Listed here are 8 crystals of space group F-43m, each with its elastic constant C44, elastic constant C11 and minimum optical phonon frequency as calculated in UPET 0.3.1 at the PET-OMat-S level.

```
crystal   C44 (GPa)  C11 (GPa)  min. optical phonon at Γ (cm⁻¹)
MnZnBe4       100.8        226                              200
ZnBe4Ag        86.8        245                              158
AlCu2Ag        70.9        120                              130
MnNiRhGe       69.5        126                              122
ZnFeCoSi       67.8        120                              146
GaCu2Ag        54.1        105                              120
InCu2Ag        39.4         93                              104
Li2CdAg        22.8         41                              112
```

Looking at the elastic constant C44, the values span from 22.8 GPa for Li2CdAg to 100.8 GPa for MnZnBe4. There is a general tendency for the elastic constant C11 to be higher in crystals whose elastic constant C44 is higher, with some exceptions. One exception to this is MnZnBe4, which has a higher elastic constant C44 than ZnBe4Ag (100.8 GPa against 86.8 GPa), yet its elastic constant C11 of 226 GPa is lower than the 245 GPa of ZnBe4Ag. If we separate out the 3 crystals that contain zinc, their mean elastic constant C44 is 85.1 GPa, against 51.3 GPa for the remainder of the table.